For 8 films with (111) faces, the mean nearest-neighbour distance, ionisation energy and minimum direct gap were calculated with PBE, using CP2K 2026.2, and the results are collected in the following table.

```
crystal	crystal structure	film	mean nearest-neighbour distance (Å)	ionisation energy (eV)	minimum direct gap (eV)
CaBrCl(111)	–	8 Å, Br at the surface	2.94	7.77	5.0
K2PtBr6(111)	Fm-3m	11.5 Å	2.74	6.24	1.4
CeO2(111)	fluorite	6.2 Å	2.34	6.19	1.8
CaF2(111)	fluorite	12.6 Å	2.39	8.03	7.0
CaCl2(111)	–	8 Å, Cl at the surface	2.90	7.52	5.3
Cs2TeCl6(111)	Fm-3m	18.7 Å	2.86	6.28	2.8
CaICl(111)	–	8 Å, I at the surface	3.00	7.21	4.5
CaClF(111)	–	8 Å, F at the surface	2.80	6.18	4.9
```

The largest minimum direct gap in the table is found for CaF2(111), at 7.0 eV, and the smallest minimum direct gap for K2PtBr6(111), at 1.4 eV. Crystals with a higher ionisation energy are generally found to have a larger minimum direct gap as well, although the trend is not followed in every case. An exception to this is found in K2PtBr6(111) and CaClF(111). The ionisation energy of K2PtBr6(111) is higher (6.24 eV against 6.18 eV), yet its minimum direct gap is smaller, at 1.4 eV compared with 4.9 eV. A similar ionisation energy does not guarantee a similar minimum direct gap. For CeO2(111) and CaClF(111), the ionisation energy is 6.19 eV and 6.18 eV, but the minimum direct gap is 1.8 eV and 4.9 eV.